The table lists 11 crystals that contain zinc with their band gaps. We calculated these values with PBE, using Quantum ESPRESSO. We used structures relaxed previously with PBEsol. The mean atomic mass is not a computed result. It follows directly from the chemical formula.

| crystal | band gap (eV) | mean atomic mass (u) |
|---|---|---|
| ZnAg3 (Cu3Au type) | 0.000 | 97.2 |
| ZnAlGaO4 (R3m) | 2.003 | 32.3 |
| Zn2GaNiSb2 (P-4m2) | 0.000 | 83.8 |
| LiZn (R-3m) | 0.000 | 36.2 |
| Zn2Au (I4/mmm) | 0.000 | 109.2 |
| Zn3In2 (R-3m) | 0.000 | 85.2 |
| ScZnAlO4 (R3m) | 2.577 | 28.8 |
| Zn2SnO4 (spinel) | 0.543 | 44.8 |
| Mg2ZnCdO4 (Amm2) | 1.556 | 36.3 |
| ZnSO4 (I-4) | 4.718 | 26.9 |
| Hf4Zn3SnO12 (Im-3) | 3.639 | 61.0 |

We separate the 6 crystals that contain oxygen from the rest. Their mean band gap is 2.506 eV, against 0.000 eV for the others. In most cases, the crystals with a higher mean atomic mass have a smaller band gap. Hf4Zn3SnO12 and LiZn run against this trend. Hf4Zn3SnO12 has the higher mean atomic mass (61.0 u against 36.2 u). Yet its band gap is larger (3.639 eV against 0.000 eV). Some of these crystals exist only on paper. The calculations do not show which of them can be made.